Here we summarize PBEsol calculations in the unnamed code of the minimum optical phonon frequency, density and mean nearest-neighbour distance for 12 crystals of space group C2.

\begin{tabular}{lrrr}
\hline
crystal & min. optical phonon at Γ (cm⁻¹) & density (g/cm³) & mean nearest-neighbour distance (Å) \\
\hline
AlGaCu2Se2O2 & -79.58 & 5.479 & 2.0541 \\
Cs2Ag2SiGeO6 & 30.00 & 5.305 & 1.9579 \\
Ga3AsP2O12 & 47.50 & 3.746 & 1.6318 \\
In2Cu2Te3S & 52.25 & 5.910 & 2.4424 \\
Si5Ge6Pb & 55.95 & 4.798 & 2.4171 \\
AlGa2In3As6 & 57.53 & 5.249 & 2.5101 \\
Ga2Cu2Te3S & 59.65 & 5.801 & 2.3883 \\
Al2Cu2Te3S & 60.87 & 5.084 & 2.3874 \\
Al3Ga2Sb5 & 67.70 & 4.760 & 2.6529 \\
HfTiGa2As2 & 79.06 & 8.670 & 2.6669 \\
NiCu4Sn & 93.31 & 9.418 & 2.5524 \\
TaNb3P4 & 140.88 & 7.800 & 2.5150 \\
\hline
\end{tabular}

There is a tendency for the minimum optical phonon frequency and the mean nearest-neighbour distance to rise together, so a higher minimum optical phonon frequency usually comes with a larger mean nearest-neighbour distance. One exception is Al2Cu2Te3S, with a minimum optical phonon frequency of 60.87 cm⁻¹ and a mean nearest-neighbour distance of 2.3874 Å, compared with In2Cu2Te3S, with a minimum optical phonon frequency of 52.25 cm⁻¹ and a mean nearest-neighbour distance of 2.4424 Å. Its minimum optical phonon frequency is higher, but its mean nearest-neighbour distance is smaller. Along Al2Cu2Te3S 60.87 cm⁻¹, Ga2Cu2Te3S 59.65 cm⁻¹, In2Cu2Te3S 52.25 cm⁻¹, where one element moves down its group and the rest stays the same, the minimum optical phonon frequency goes down at every step. In the phonon table, a negative frequency stands for an imaginary one. Any such entry means the structure is not stable in this form.